This table collects the calculated volume per atom, formation energy and band gap of 10 crystals of space group P-43m. All values come from r2SCAN calculations carried out in the unnamed code.

| crystal | volume per atom (Å³) | formation energy (eV/atom) | band gap (eV) |
|---|---|---|---|
| Li3VTe4 | 35.633 | -0.74 | 1.12 |
| In4Sb3As | 33.485 | -0.27 | 0.00 |
| Hg4TeSe3 | 31.008 | -0.23 | 0.00 |
| Ag4Br3Cl | 29.507 | -0.53 | 1.56 |
| Cu4Sn4AsP3 | 20.919 | 0.38 | 0.00 |
| AlGa3P4 | 20.337 | -0.58 | 1.88 |
| InAu4Pd7 | 19.385 | 0.17 | 0.00 |
| Mg4Cu4AsP3 | 16.639 | -0.43 | 0.87 |
| BeCu3S4 | 16.499 | -0.50 | 0.00 |
| ZrHf3O8 | 10.982 | -3.73 | 4.87 |

On the whole, a higher formation energy goes with a smaller band gap. Compare Ag4Br3Cl with Li3VTe4: the formation energy is -0.53 eV/atom for Ag4Br3Cl and -0.74 eV/atom for Li3VTe4, so higher for Ag4Br3Cl, whereas the band gap of Ag4Br3Cl, 1.56 eV, is larger than that of Li3VTe4, 1.12 eV.